This table holds the calculated distance to the site's neighbours and change in volume per atom of 7 point defects in crystals that contain tellurium. The calculations were done in the unnamed plane-wave code at the r2SCAN+D4 level.

| crystal | crystal structure | defect | mean distance to neighbours (Å) | change in volume (%) |
|---|---|---|---|---|
| Zn3CdTe4 | Pm | 8.33% Al | 2.66 | 1.216 |
| Ga2Tl2TeSe3 | R3m | 8.33% Sb | 2.62 | -0.053 |
| CdCuAgSiTe4 | I-4 | Ga-doped, cell of 40 atoms | 2.76 | -0.151 |
| Sb2TeSe | P3m1 | S-doped, cell of 48 atoms | 2.71 | -0.270 |
| Ga2Te5 | I4/m | 25% Zn | 2.66 | -2.807 |
| HgTe | zinc blende | 12.5% As | 2.57 | -3.403 |
| TeSe | P2 | 16.7% Sb | 2.68 | -3.468 |

Looking at the distance to the site's neighbours column, the values range from 2.57 Å for HgTe with 12.5% As up to 2.76 Å for Ga-doped CdCuAgSiTe4. The distance to the site's neighbours does not follow the change in volume per atom in any clear way in this set.